We worked through 9 crystals of the Cu3Au type in VASP, computing the lattice parameter a and density of each with PBEsol, and the results went into the table below.

| crystal | a (Å) | density (g/cm³) |
|---|---|---|
| K3Ag | 5.65 | 2.08 |
| Ca3Mg | 5.21 | 1.70 |
| InSb3 | 4.73 | 7.55 |
| In3Cu | 4.41 | 7.87 |
| Al3Ag | 4.03 | 4.78 |
| Pt3Mo | 3.92 | 18.85 |
| HfRu3 | 3.90 | 13.50 |
| MnPt3 | 3.87 | 18.29 |
| Ir3Os | 3.83 | 22.66 |

We saw density run against lattice parameter a in the main, so that a larger lattice parameter a usually went with a lower density. An exception we marked was K3Ag. Its lattice parameter a of 5.65 Å was larger than the 5.21 Å of Ca3Mg, but its density of 2.08 g/cm³ came out higher than the 1.70 g/cm³ of Ca3Mg.